Using PBEsol+SOC in VASP 6.6.1, we computed the net spin moment per atom and density of states near the Fermi level of 6 crystals that contain silver. The table summarizes what came out. Before these calculations, all structures had been relaxed with r2SCAN. Unlike the other columns, the mean atomic mass needs no calculation, since the formula alone determines it.

```
crystal             mean atomic mass (u)  net moment per atom (μB)  DOS within 0.2 eV of the Fermi level (states/eV per atom)
Ag4Mo (I4/m)                         105                       0.5                                                        0.6
Al2Ni2Cu3Ag3 (Pm)                     69                       0.0                                                        0.6
TlFeAg2S4 (I-4)                       76                       0.5                                                        0.4
MnCuAgSnSe4 (I-4)                     83                       0.6                                                        0.1
Mn2GaAgTe4 (I-42m)                   100                       1.2                                                        0.1
NiAgO2 (R-3m)                         50                       0.2                                                        0.6
```

Sorting by density of states near the Fermi level and by net spin moment per atom gives broadly opposite orders, since crystals with a higher density of states near the Fermi level tend to have a smaller net spin moment per atom. Of the crystals listed, Mn2GaAgTe4 has the largest net spin moment per atom (1.2 μB) and Al2Ni2Cu3Ag3 has the smallest net spin moment per atom (0.0 μB).